# Films with (010) faces compared by mean nearest-neighbour distance and surface energy

Here we compare mean nearest-neighbour distance and surface energy for 9 films with (010) faces. The values come from calculations with r2SCAN, run in the unnamed plane-wave code.

| crystal | crystal structure | film | mean nearest-neighbour distance (Å) | surface energy (J/m²) |
|---|---|---|---|---|
| Cu2SnTe3(010) | Imm2 | 12.9 Å | 2.574 | 0.300 |
| LuRuB4(010) | Pbam | 5.7 Å | 1.913 | 3.118 |
| SiSn2Pb(010) | P2_1/m | 4.4 Å | 2.773 | 0.494 |
| ScZrGa2Ge2(010) | Amm2 | 3.9 Å | 2.686 | 1.205 |
| TaNbAl6(010) | C2/m | 9.6 Å | 2.691 | 2.168 |
| Ta3CN2(010) | Cm | 5.9 Å | 2.091 | 3.132 |
| SiGeSnN4(010) | P2_1/m | 4.7 Å | 1.761 | 2.194 |
| TiSi(010) | Pnma | 5.5 Å | 2.440 | 1.987 |
| CoNiSi2(010) | Pmc2_1 | 11.5 Å | 2.234 | 3.259 |

Surface energy spans from 0.300 J/m² for Cu2SnTe3(010) to 3.259 J/m² for CoNiSi2(010). So CoNiSi2(010) has the highest surface energy and Cu2SnTe3(010) the lowest surface energy. In most cases, the surface energy is lower when the mean nearest-neighbour distance is larger. This is a tendency, not a law.

Not every crystal fits. CoNiSi2(010) has a larger mean nearest-neighbour distance than SiGeSnN4(010) (2.234 Å against 1.761 Å), but a higher surface energy (3.259 J/m² against 2.194 J/m²). Group the crystals by whether they contain tin. There are 3 that do, with a mean surface energy of 0.996 J/m². The others have a mean of 2.478 J/m².